Using GPAW 26.7.0 with RPBE, the band gaps of 15 crystals that contain scandium were calculated, and they are listed in the following table. Before these calculations, the structures were relaxed with a different method, PBEsol. The mean atomic mass was not calculated with the method above. It follows from the chemical formula.

```
crystal     structure  band gap (eV)  mean atomic mass (u)
Sc2O3            Ia-3            3.9                    28
Sc3GaO6            R3            4.4                    30
Ca2ScNbO6      P4/mmm            1.5                    31
Sc3InO6            Pc            4.0                    35
NaScZr2O6       I-42m            3.2                    35
ScAlGaInO6         Cm            3.0                    35
Sc2ZnSnO6       P-6m2            0.5                    37
ScGa2InO6       P-3m1            2.3                    40
Sc2InN3        P2_1/m            1.3                    41
ScZr2AgO6       I-42m            2.1                    43
Sc3GaIn2N6         Pm            1.6                    43
ScInN2             Cm            1.0                    47
ScTaO4          P-4m2            2.6                    48
ScAgS2            R3m            1.2                    54
ScTaSbP        P6_3mc            0.0                    95
```

Sc3GaO6 has the largest band gap in the table, 4.4 eV, and ScTaSbP has the smallest, 0.0 eV. Crystals with a larger band gap mostly have a lower mean atomic mass. Compared with Sc2ZnSnO6, ScTaO4 has a larger band gap (2.6 eV against 0.5 eV) but a higher mean atomic mass (48 u against 37 u), which runs against the trend. Another exception is found for ScGa2InO6. With 2.3 eV, its band gap is larger than the 1.5 eV of Ca2ScNbO6, but its mean atomic mass (40 u) is higher than that of Ca2ScNbO6 (31 u).